This brief covers 19 crystals of 5 elements. Their formation energy, density, band gap and mean nearest-neighbour distance were calculated with PBEsol, run in GPAW.

```
crystal,formation energy (eV/atom),density (g/cm³),band gap (eV),mean nearest-neighbour distance (Å)
LaYTaNbO8 (C2),-3.2640,6.822,3.680,1.967
KLaZrHfO6 (F-43m),-3.1882,6.511,2.698,2.224
CaZrTiPbO6 (Aem2),-2.8342,6.125,2.626,2.018
Rb2KTa3B2O12 (Amm2),-2.6664,6.026,2.636,1.850
HfAl2Cu2SnO8 (Imm2),-2.0143,6.486,0.000,1.965
Na2BH4ClO4 (P4/nmm),-1.6472,2.130,4.662,1.369
Rb2GeSnIBr5 (Pmmm),-1.2145,4.067,0.000,3.023
CaMgSnPBr3 (Pmmm),-1.1526,3.993,0.000,2.831
ZrSnTeSeS2 (Pc),-0.7961,5.146,0.000,2.611
Zn3Cd3TeSe3S2 (Cm),-0.5794,5.377,0.778,2.459
Be2Fe2CoNiSi2 (P-4m2),-0.5770,6.590,0.000,2.306
Zn4In2CuAgSe8 (Amm2),-0.5171,5.611,0.305,2.459
Li8AlGaIn4As2 (C2/m),-0.3102,4.569,0.000,2.714
ZrTaAl12WMo (Pmm2),-0.3048,5.832,0.000,2.698
ZnCu2GeTe2Se2 (P1),-0.2378,5.888,0.000,2.436
TaNbGe2BiSb (Imm2),-0.2336,10.767,0.000,2.757
Cu2HgGeTe2S2 (Fmm2),-0.1792,6.321,0.000,2.407
GaInCdSiAs4 (I-4),-0.1734,5.282,0.255,2.447
Ge2SnPbAs2P2 (Cm),0.0286,6.665,0.000,2.558
```

On the whole, the band gap falls as the mean nearest-neighbour distance rises. For Zn3Cd3TeSe3S2 and HfAl2Cu2SnO8 the order is different: Zn3Cd3TeSe3S2 has the larger mean nearest-neighbour distance (2.459 Å versus 1.965 Å), while its band gap (0.778 eV) is larger than that of HfAl2Cu2SnO8 (0.000 eV). Zn4In2CuAgSe8 relative to Be2Fe2CoNiSi2 is a further case. Its mean nearest-neighbour distance is larger (2.459 Å and 2.306 Å respectively), whereas its band gap is larger (0.305 eV and 0.000 eV respectively). The mean nearest-neighbour distance is almost equal for LaYTaNbO8 and HfAl2Cu2SnO8, at 1.967 Å and 1.965 Å, yet their band gap differs clearly, 3.680 eV against 0.000 eV. Rb2GeSnIBr5 has the largest mean nearest-neighbour distance (3.023 Å), while Na2BH4ClO4 has the smallest mean nearest-neighbour distance (1.369 Å).